Calculated bulk modulus, density and shear modulus for crystals of space group Pm-3m

Below are 13 crystals of space group Pm-3m with their bulk modulus, density and shear modulus. All values were calculated in SevenNet at the SevenNet-0 level.

```
crystal,bulk modulus (GPa),density (g/cm³),shear modulus (GPa)
HfTa3C4,317.5,13.9,137.1
Ti3VC4,315.5,5.1,150.1
TaMo3C4,306.8,10.0,50.1
Zr3HfN4,267.4,8.7,100.8
Mn4N,245.3,7.4,61.1
Fe3PdN,229.2,8.3,72.0
CoNi3Pt8,211.3,15.7,21.6
LaLu3S4,99.0,7.8,29.2
Mn3PdN,86.7,7.7,35.8
Lu3InS4,79.1,7.8,18.7
Sn4AsP3,64.9,6.0,36.5
Ca3PF3,56.6,2.3,31.3
Li3IrN,36.8,6.5,19.0
```

In crystals whose shear modulus is higher, the bulk modulus is mostly higher. Against the trend, Sn4AsP3 has a bulk modulus of 64.9 GPa, lower than the 211.3 GPa of CoNi3Pt8, even though its shear modulus of 36.5 GPa is higher than the 21.6 GPa of CoNi3Pt8. Range of shear modulus: from 18.7 GPa for Lu3InS4 up to 150.1 GPa for Ti3VC4.